### A table of longitudinal speed of sound and density for crystals of space group Pm-3m

Collected here are 11 crystals of space group Pm-3m together with their longitudinal speed of sound and density, as calculated in tblite 0.8.0 with GFN1-xTB.

| crystal | longitudinal speed of sound (km/s) | density (g/cm³) |
|---|---|---|
| Si4Ge3Sn | 5.769 | 4.945 |
| Ti4C3N | 9.293 | 5.187 |
| Ti4CN3 | 8.588 | 5.436 |
| Ag4BrCl3 | 3.503 | 5.668 |
| Cu3AgBr4 | 3.828 | 6.007 |
| Ge | 4.762 | 6.087 |
| CuAg3Br4 | 3.462 | 6.131 |
| ZrV3C4 | 7.891 | 6.305 |
| V4CN3 | 6.872 | 6.347 |
| TiGa3N4 | 5.798 | 6.525 |
| ScGa3N4 | 5.690 | 6.587 |

The density ranges from 4.945 g/cm³ for Si4Ge3Sn up to 6.587 g/cm³ for ScGa3N4. In this table, the longitudinal speed of sound and the density show no clear relation to each other. For Si4Ge3Sn and TiGa3N4, the longitudinal speeds of sound nearly agree at 5.769 km/s and 5.798 km/s, while the densities, 4.945 g/cm³ and 6.525 g/cm³, are clearly apart.